The table we put together listed the elastic constant C11 and volume per atom of 6 crystals that contain vanadium, all calculated with PBEsol in VASP 6.6.1.

```
crystal      structure  C11 (GPa)  volume per atom (Å³)
V6CoRh            Pm-3      436.1                12.641
Ta2VMoC2          P3m1      483.3                12.568
TiVC2            P-4m2      287.9                11.928
VN           NiAs type      557.8                 8.429
V3As             Pm-3n      392.2                12.779
VNiSi     half-Heusler      268.9                13.272
```

Looking down the volume per atom column, VNiSi came out on top with 13.272 Å³, while VN was at the other end with 8.429 Å³. When we lined up volume per atom against elastic constant C11, the crystals with a larger volume per atom mostly had a lower elastic constant C11, though not in every case. V6CoRh and TiVC2 were among the cases that broke the trend. With 12.641 Å³, V6CoRh had a volume per atom that was larger than the 11.928 Å³ of TiVC2, and still its elastic constant C11 of 436.1 GPa was higher than the 287.9 GPa of TiVC2.